Entropy at 298 K, maximum zone-centre phonon frequency without LO shift, Grüneisen parameter and elastic constant C44 for a set of crystals of three elements

We report the entropy at 298 K, maximum zone-centre phonon frequency without LO shift, Grüneisen parameter and elastic constant C44 of 16 crystals of three elements, calculated at the PET-OMAD-S level with UPET.

| crystal | structure | entropy at 298 K (J/(K·mol of atoms)) | max. phonon at Γ, no LO shift (cm⁻¹) | Grüneisen parameter at 300 K | C44 (GPa) |
|---|---|---|---|---|---|
| Cd4TeSe3 | P-43m | 44.4 | 176.6 | 0.417 | 20.45 |
| K4HgP2 | R-3m | 44.1 | 327.2 | 1.383 | 5.15 |
| PdBiSe | P2_13 | 41.2 | 178.6 | 1.556 | 27.52 |
| In4SbAs3 | I-42m | 40.6 | 214.9 | 0.749 | 33.16 |
| MgCd2Se3 | P3m1 | 40.5 | 281.5 | 0.409 | 11.94 |
| MgAuSb | half-Heusler | 40.1 | 196.9 | 2.200 | 29.25 |
| MgCuBi | half-Heusler | 38.9 | 192.5 | 2.025 | 33.46 |
| CaNi2As2 | I4/mmm | 35.2 | 246.9 | 2.363 | 35.08 |
| TaW2Mo | F-43m | 32.6 | 222.3 | 1.633 | 91.02 |
| LiMgSb | half-Heusler | 31.7 | 273.0 | 1.128 | 27.96 |
| LaIrSi3 | I4mm | 30.3 | 383.1 | 2.079 | 62.82 |
| CuGeP2 | I-42d | 28.1 | 360.8 | 0.622 | 28.39 |
| VRuSi | half-Heusler | 27.4 | 307.3 | 1.977 | 46.26 |
| LiMgAs | half-Heusler | 27.2 | 317.7 | 1.173 | 35.38 |
| Li2GaIr | F-43m | 27.0 | 433.8 | 1.422 | 69.61 |
| Sc3InN | Pm-3m | 25.4 | 480.5 | 1.379 | 80.75 |

With 44.4 J/(K·mol of atoms), the entropy at 298 K of Cd4TeSe3 is the highest in the set. At the other end, Sc3InN has 25.4 J/(K·mol of atoms). The data show a tendency for elastic constant C44 to be lower where entropy at 298 K is higher. This does not hold for TaW2Mo and LiMgAs: TaW2Mo has the higher entropy at 298 K (32.6 J/(K·mol of atoms) against 27.2 J/(K·mol of atoms)), but its elastic constant C44 is higher (91.02 GPa against 35.38 GPa). Among the 3 crystals that contain selenium, the mean entropy at 298 K is 42.0 J/(K·mol of atoms). For all others it is 33.0 J/(K·mol of atoms).